Gap between filled and empty levels and defect formation energy in point defects in crystals that contain nitrogen

The gap between filled and empty levels and defect formation energy shown here were calculated for 15 point defects in crystals that contain nitrogen with CP2K at the PBE level.

\begin{tabular}{lrrrr}
\hline
crystal & crystal structure & defect & gap between filled and empty levels (eV) & defect formation energy (eV) \\
\hline
Si2GeN4 & I-42d & Si vacancy, cell of 27 atoms & 0.07 & 9.900 \\
Si5GeN8 & I-4 & Si vacancy (site 2 of 2), cell of 27 atoms & 0.05 & 9.808 \\
Sc5InN6 & C2/m & N vacancy (next to 6 Sc), cell of 23 atoms & 0.00 & 3.754 \\
Sc4Al3InN8 & C2/m & N vacancy (next to 4 Al and 2 Sc), cell of 47 atoms & 0.00 & 3.436 \\
Sc2AlN3 & Immm & N vacancy (site 2 of 2), cell of 29 atoms & 0.00 & 3.404 \\
Sc3AlN4 & I4/mmm & N interstitial, cell of 33 atoms & 0.00 & 2.739 \\
Mg2SiGeN4 & Pc & Ge-on-Si antisite, cell of 32 atoms & 3.23 & 2.697 \\
B2PN & P3m1 & P-on-B antisite (3-fold site), cell of 36 atoms & 0.11 & 2.675 \\
Al2GaBN4 & Aem2 & B-on-Al antisite (site 1 of 2), cell of 32 atoms & 3.04 & 2.460 \\
AlGa3In2N6 & Pm & In-on-Ga antisite (site 1 of 3), cell of 24 atoms & 0.56 & 1.428 \\
CdSiN2 & R3m & Si interstitial, cell of 29 atoms & 0.65 & 0.039 \\
GaAlN2 & P3m1 & Al-on-Ga antisite (site 2 of 2), cell of 32 atoms & 2.75 & -1.937 \\
ScAl2InN4 & P2/m & Al-on-In antisite, cell of 32 atoms & 1.89 & -3.228 \\
Al3InN4 & Pm & Al-on-In antisite, cell of 32 atoms & 2.35 & -3.570 \\
YSc2InN4 & I-4m2 & Sc-on-In antisite, cell of 32 atoms & 0.65 & -4.595 \\
\hline
\end{tabular}

- The defect formation energy hardly separates the Ge-on-Si antisite in Mg2SiGeN4 (2.697 eV) from the P-on-B antisite in B2PN (2.675 eV), while the gap between filled and empty levels does, with 3.23 eV against 0.11 eV.
- Most crystals with a higher defect formation energy have a smaller gap between filled and empty levels, with some exceptions.
- Compare the Ge-on-Si antisite in Mg2SiGeN4 and the Sc-on-In antisite in YSc2InN4. With 2.697 eV, the defect formation energy of the Ge-on-Si antisite in Mg2SiGeN4 is higher than the −4.595 eV of the Sc-on-In antisite in YSc2InN4, yet its gap between filled and empty levels, 3.23 eV, is larger than 0.65 eV.
- A mean gap between filled and empty levels of 2.12 eV holds for the 3 crystals that contain gallium. The rest average 0.75 eV.